# Band gaps for a set of crystals of space group I4_1/amd

Calculations with PW91 in GPAW gave the band gaps of 8 crystals of space group I4_1/amd, which are listed in the table. All crystal structures came from an earlier relaxation with PBE. The mean atomic mass in the table was not a result of the calculations but followed from the formula.

```
crystal	mean atomic mass (u)	band gap (eV)
ScPO4	23.3	4.5
ZrSiO4	30.6	4.6
ZrTiO4	33.8	3.4
ZrO2	41.1	3.9
NaLuO2	57.5	3.9
HfO2	70.2	4.4
AgReS4	70.4	1.3
TlReS4	86.5	0.8
```

In most pairs of crystals, the one with the higher mean atomic mass had the smaller band gap. HfO2 and ZrTiO4 did not fit this. The mean atomic mass of HfO2 was higher (70.2 u against 33.8 u), but its band gap, 4.4 eV, was larger than the 3.4 eV of ZrTiO4.

A close match in mean atomic mass (70.2 u for HfO2, 70.4 u for AgReS4) did not carry over to the band gap, which was 4.4 eV and 1.3 eV respectively. The band gap was largest for ZrSiO4 and smallest for TlReS4, with values of 4.6 eV and 0.8 eV.